The table lists the formation energy, mean nearest-neighbour distance and density of 11 crystals of space group P3m1 that contain carbon, calculated with PBE in VASP. The mean atomic mass is not a calculated result but follows from the formula.

<table>
<tr><th>crystal</th><th>formation energy (eV/atom)</th><th>mean nearest-neighbour distance (Å)</th><th>density (g/cm³)</th><th>mean atomic mass (u)</th></tr>
<tr><td>HfTaC</td><td>-0.63</td><td>2.2292</td><td>13.677</td><td>123.82</td></tr>
<tr><td>Ta4WMoC6</td><td>-0.37</td><td>2.2161</td><td>13.567</td><td>89.64</td></tr>
<tr><td>Ta4VWC6</td><td>-0.46</td><td>2.1959</td><td>13.250</td><td>85.89</td></tr>
<tr><td>Ta2NbVC2</td><td>-0.56</td><td>2.1493</td><td>11.008</td><td>88.30</td></tr>
<tr><td>Ta2V3CN4</td><td>-0.93</td><td>2.1204</td><td>9.910</td><td>58.28</td></tr>
<tr><td>TiTaC</td><td>-0.63</td><td>2.1558</td><td>9.857</td><td>80.28</td></tr>
<tr><td>HfVC</td><td>-0.48</td><td>2.1321</td><td>9.799</td><td>80.48</td></tr>
<tr><td>TaGeC2</td><td>0.21</td><td>2.0337</td><td>8.691</td><td>69.40</td></tr>
<tr><td>GeSnCO</td><td>0.10</td><td>2.1449</td><td>5.689</td><td>54.84</td></tr>
<tr><td>Ti2VCN2</td><td>-1.28</td><td>2.0943</td><td>5.472</td><td>31.12</td></tr>
<tr><td>Si11C</td><td>0.16</td><td>2.2496</td><td>2.362</td><td>26.75</td></tr>
</table>

Crystals with a higher density mostly have a higher mean atomic mass as well. Compare Ta2V3CN4 with HfVC: density 9.910 g/cm³ against 9.799 g/cm³, mean atomic mass 58.28 u against 80.48 u. The density of Ta2V3CN4 is higher, and still its mean atomic mass is lower. Calculations of this kind do not show whether all these crystals can be made. Some exist only on paper.